## Calculated values of bulk modulus and elastic constant C13 across crystals of space group I4/mmm

The table below lists the bulk modulus and elastic constant C13 of 6 crystals of space group I4/mmm, calculated with r2SCAN in the unnamed code.

```json
[
  {"crystal": "Sc2FeGe2Sn4", "bulk modulus (GPa)": 80.94, "C13 (GPa)": 57.9},
  {"crystal": "AlCu2", "bulk modulus (GPa)": 146.99, "C13 (GPa)": 118.6},
  {"crystal": "TaNbGe", "bulk modulus (GPa)": 184.26, "C13 (GPa)": 124.0},
  {"crystal": "Ta2CuRu", "bulk modulus (GPa)": 229.26, "C13 (GPa)": 189.7},
  {"crystal": "TiIr3", "bulk modulus (GPa)": 314.08, "C13 (GPa)": 221.4},
  {"crystal": "Ru8W", "bulk modulus (GPa)": 331.22, "C13 (GPa)": 254.8}
]
```

In terms of elastic constant C13, the extremes are Ru8W (254.8 GPa) and Sc2FeGe2Sn4 (57.9 GPa). Every crystal occupies the same position whether the table is sorted by bulk modulus or by elastic constant C13.